Listed here are 12 point defects in crystals that contain phosphorus with their maximum atomic spin moment and maximum gap near the Fermi level, all calculated at the HSE06 level using VASP. Relaxation of the structures had been done with PBEsol ahead of these runs.

| crystal | crystal structure | defect | max. spin moment of an atom (μB) | max. gap near the Fermi level (eV) |
|---|---|---|---|---|
| K4ZnP2 | R-3m | S-doped, cell of 28 atoms | 0.015 | 1.10 |
| Li4PH | C2/c | H vacancy, cell of 23 atoms | 0.037 | 0.52 |
| Cd2SbPS6 | – | Sb-on-Cd antisite, sheet, cell of 30 atoms | 0.055 | 1.51 |
| InP | wurtzite | P interstitial, cell of 37 atoms | 0.174 | 0.85 |
| AlGa2In3P6 | Pm | Ga vacancy (site 2 of 2), cell of 23 atoms | 0.230 | 1.31 |
| In3As2P | I-4m2 | As interstitial, −1.5% biaxial strain in the (001) plane, cell of 31 atoms | 0.241 | 0.47 |
| Al7AsP6 | Cm | Al vacancy (site 3 of 7), cell of 41 atoms | 0.278 | 1.04 |
| Na3AlP2 | Ibam | Al vacancy, cell of 23 atoms | 0.299 | 1.01 |
| Li5TiP3 | C2/c | Ti vacancy, cell of 35 atoms | 0.516 | 0.98 |
| Al3AsP2 | P3m1 | Ti-doped, cell of 24 atoms | 0.813 | 0.98 |
| CaFeP2O7 | P-1 | O interstitial, cell of 45 atoms | 4.073 | 1.39 |
| MnGeP2Se6 | – | Se-on-P antisite, sheet, cell of 30 atoms | 4.304 | 1.13 |

The values give no clear sign that maximum gap near the Fermi level and maximum atomic spin moment are connected in this set. The maximum gap near the Fermi level ranges from 0.47 eV for the As interstitial in In3As2P to 1.51 eV for the Sb-on-Cd antisite in Cd2SbPS6.